Here we collect 14 crystals that contain oxygen. For each one the table gives the volume per atom, Young's modulus and transverse speed of sound, calculated with SevenNet-0+D3(BJ) using SevenNet 0.13.0.

```
crystal,structure,volume per atom (Å³),Young's modulus (GPa),transverse speed of sound (km/s)
Na2AsPH8O10,Pm,9.94,41.6,2.56
In2Cd3GeO8,Cm,13.86,67.3,1.91
LiTa2AuO6,R3,11.70,75.2,1.70
Zn3CdO4,Cm,13.19,84.0,2.27
Zn4SiSnO8,F-43m,10.86,118.3,2.70
HfSiN2O,Cc,15.14,122.8,2.88
AlInCu2O4,C2/m,11.97,124.0,2.81
Sr2SnPbO6,C2/m,14.34,130.7,2.67
MgCdGeSnO6,R3,11.53,154.0,3.07
LuSbO4,P2_12_12,12.46,163.5,2.77
BaSnO3,cubic perovskite,14.41,210.9,3.47
Lu2AlGaO6,R3,11.28,212.0,3.18
HfGeO4,Pc,10.54,217.0,3.16
Si6GeSnO16,C2/m,8.63,402.6,5.71
```

Among these crystals, HfSiN2O has the largest volume per atom (15.14 Å³) and Si6GeSnO16 the smallest (8.63 Å³). In this table there is no clear relation between volume per atom and transverse speed of sound.